**Outward shift of the neighbours and density of states near the Fermi level across point defects in crystals that contain gold**

The following table gathers the outward shift of the neighbours and density of states near the Fermi level of 12 point defects in crystals that contain gold. All values come from calculations with r2SCAN, carried out in the unnamed code.

| crystal | crystal structure | defect | mean outward shift of neighbours (Å) | DOS within 0.4 eV of the Fermi level (states/eV per atom) |
|---|---|---|---|---|
| AuO | C2/c | O vacancy, cell of 31 atoms | -0.32 | 0.2 |
| AuSn4 | C2/c | Au vacancy, cell of 29 atoms | -0.18 | 0.4 |
| CaAl8Au4Si | P4mm | Au vacancy (site 3 of 4), cell of 27 atoms | -0.11 | 0.3 |
| AuPtSn8 | C222 | Pt-on-Sn antisite (site 2 of 2), cell of 30 atoms | -0.10 | 0.4 |
| Sr2AlGa3Au4 | P-4m2 | Ga vacancy (5-fold site), cell of 29 atoms | -0.07 | 0.4 |
| Ca2AgAuSb4 | P-4m2 | Au vacancy, cell of 31 atoms | -0.05 | 0.5 |
| CuAuSn2 | P3m1 | Sn vacancy (site 2 of 6), cell of 35 atoms | -0.04 | 0.3 |
| CaAu5 | F-43m | Ca vacancy, cell of 23 atoms | -0.03 | 0.2 |
| NaAu2 | I4_1/amd | Au-on-Na antisite, −0.5% biaxial strain in the (001) plane, cell of 24 atoms | -0.03 | 0.2 |
| Cu8Ag3AuSn4 | Cm | Ag-on-Cu antisite (site 6 of 6), cell of 32 atoms | 0.05 | 0.3 |
| K2AuBr4 | P4/mmm | K vacancy, cell of 27 atoms | 0.06 | 0.3 |
| CaAu2Ge2 | I4/mmm | Ca-on-Au antisite, cell of 25 atoms | 0.23 | 0.3 |

In the table, the Ca-on-Au antisite in CaAu2Ge2 has the largest outward shift of the neighbours and the O vacancy in AuO the smallest, with values of 0.23 Å and -0.32 Å respectively. Setting the density of states near the Fermi level beside the outward shift of the neighbours, we see no recognizable trend in the values of this table.